### Computed ionisation energy, surface energy and mean nearest-neighbour distance across films that contain gallium

Calculations with VASP at the PBE level have now been completed for 14 films that contain gallium, and the table gives their ionisation energy, surface energy and mean nearest-neighbour distance.

\begin{tabular}{lrrrrr}
\hline
crystal & crystal structure & film & ionisation energy (eV) & surface energy (J/m²) & mean nearest-neighbour distance (Å) \\
\hline
GaAlSb2(010) & Pmc2\_1 & 7.6 Å & 4.72 & 0.46 & 2.6576 \\
AlGaSbAs(010) & Cm & 4.2 Å & 5.34 & 0.41 & 2.4832 \\
GaIn2SbAs2(010) & Imm2 & 6.5 Å & 4.51 & 0.49 & 2.6024 \\
Ga2O3(0001) & R-3c & 4.5 Å & 6.18 & 0.97 & 1.8452 \\
Al2GaAs2N(100) & Imm2 & 3.8 Å & 5.65 & 0.41 & 2.0358 \\
AlGaO3(10-11) & R-3 & 8.1 Å & 7.22 & 1.58 & 1.8181 \\
AlGa3As2P2(010) & Cm & 9.9 Å & 5.20 & 0.67 & 2.3910 \\
Ga2AsP(110) & Pmc2\_1 & 10.3 Å & 5.07 & 0.54 & 2.3759 \\
GaIn2P3(100) & I-4m2 & 6.1 Å & 5.18 & 0.66 & 2.4788 \\
Al2Ga3P5(11-20) & R3m & 5.8 Å & 5.55 & 0.85 & 2.3575 \\
Li3Al2GaO6(10-10) & P31m & 13.9 Å & 5.85 & 0.97 & 1.7860 \\
AlGa4Sb5(11-20) & R3m & 6.6 Å & 4.65 & 0.49 & 2.6876 \\
Al2GaP2N(100) & I-4m2 & 3.7 Å & 5.08 & 0.63 & 2.0759 \\
AlGaAsN(11-20) & P3m1 & 9.0 Å & 4.77 & 0.04 & 2.0282 \\
\hline
\end{tabular}

For mean nearest-neighbour distance, the range runs from 1.7860 Å for Li3Al2GaO6(10-10) up to 2.6876 Å for AlGa4Sb5(11-20). With some exceptions, the crystals whose mean nearest-neighbour distance is larger show a lower ionisation energy. The trend does not hold for AlGaSbAs(010) and AlGaAsN(11-20). Although AlGaSbAs(010) has the larger mean nearest-neighbour distance (2.4832 Å against 2.0282 Å), its ionisation energy is higher: 5.34 eV against 4.77 eV.